### Crystals of three elements: Fermi velocity and volume per atom

For this report, 6 crystals of three elements were studied. Their Fermi velocity and volume per atom, as calculated with AM05 in SIESTA 5.4.2, are shown in the table.

```
crystal     structure  mean Fermi velocity (×10⁵ m/s)  volume per atom (Å³)
BeNiO2           P3m1                            1.14                   8.4
TiAlMo2        P4/mmm                            3.89                  15.4
LiInS          P4/mmm                            6.31                  22.0
NiPtSi   half-Heusler                            6.71                  14.2
InCu2Sb         P-6m2                           10.31                  18.6
InAgSn2          C2/m                           10.94                  24.2
```

Of the crystals in the table, InAgSn2 has the largest volume per atom, at 24.2 Å³, and BeNiO2 has the smallest volume per atom, at 8.4 Å³. There is a general tendency for the volume per atom and the Fermi velocity to rise together, so a larger volume per atom usually comes with a higher Fermi velocity. TiAlMo2 and NiPtSi go against this tendency. TiAlMo2 has the larger volume per atom of the two (15.4 Å³ against 14.2 Å³), but its Fermi velocity (3.89 ×10⁵ m/s) is lower than that of NiPtSi (6.71 ×10⁵ m/s). For the crystals that contain indium, 3 in total, the mean volume per atom is 21.6 Å³. For the rest it is 12.7 Å³.